This table brings together 15 crystals of four elements and reports their mean nearest-neighbour distance and density, which we compute with PBEsol in the unnamed plane-wave code. The calculations play no part in the mean atomic mass, which the formula already gives.

```
crystal       structure  mean nearest-neighbour distance (Å)  mean atomic mass (u)  density (g/cm³)
Ba2InAsO6        P4/mmm                                 2.12                    56            6.877
Y2TlCuS4           Cmcm                                 2.55                    72            5.407
Mn3Co2NiPb6        Cmmm                                 2.68                   132           11.693
AlGaIn4As6           Cm                                 2.51                    84            5.306
YSc2In2N5            Cm                                 2.25                    48            6.425
GaInAg2Te4          I-4                                 2.69                   114            6.021
KNaSb2O6             R3                                 2.09                    40            4.583
Li2ZnSiS4        Pmn2_1                                 2.21                    29            2.576
MgZnTeSe            R3m                                 2.57                    74            4.497
Ta3Co3SiGe2         P-6                                 2.42                    99           12.205
Zr2Ti2CuAg         P4mm                                 2.77                    75            7.047
Mg2GeSnO6            R3                                 1.95                    34            5.378
Eu3Zn6AsP5         P31m                                 2.52                    72            6.240
La2Fe3Ru3Si4       P2/m                                 2.48                    72            7.769
Mg2ZnHgS4          P4mm                                 2.54                    55            5.112
```

A larger mean nearest-neighbour distance usually goes with a higher mean atomic mass, although the trend is not strict. One exception involves Y2TlCuS4 and Ta3Co3SiGe2. Although Y2TlCuS4 has the larger mean nearest-neighbour distance, with 2.55 Å against 2.42 Å, its mean atomic mass of 72 u is lower than that of Ta3Co3SiGe2, 99 u. Zr2Ti2CuAg has the largest mean nearest-neighbour distance in the table, 2.77 Å, and Mg2GeSnO6 the smallest, 1.95 Å.